The table below lists the minimum direct gaps of 6 crystals of space group R-3m that contain nitrogen, which I calculated with r2SCAN in GPAW. The geometries come from an earlier relaxation with LDA. Mean atomic mass is fixed by the formula, so it is not a result of these calculations.

| crystal | mean atomic mass (u) | minimum direct gap (eV) |
|---|---|---|
| ZrGe5N8 | 40.5 | 1.427 |
| HfGe5N8 | 46.7 | 1.553 |
| Ge5SnN8 | 42.4 | 1.964 |
| ScAlN2 | 25.0 | 3.058 |
| ScInN2 | 46.9 | 3.321 |
| ScGaN2 | 35.7 | 3.399 |

Of all entries, ScGaN2 shows the largest minimum direct gap (3.399 eV), while ZrGe5N8 shows the smallest minimum direct gap (1.427 eV). Within this table, the mean atomic mass does not follow the minimum direct gap in either direction.

I split the table into the 3 crystals that contain germanium and the remainder. The mean minimum direct gap is 1.648 eV in the first group and 3.259 eV in the second. The series ScAlN2 3.058 eV, ScGaN2 3.399 eV, ScInN2 3.321 eV changes one element down a group of the periodic table, yet the minimum direct gap goes up at some steps and down at others.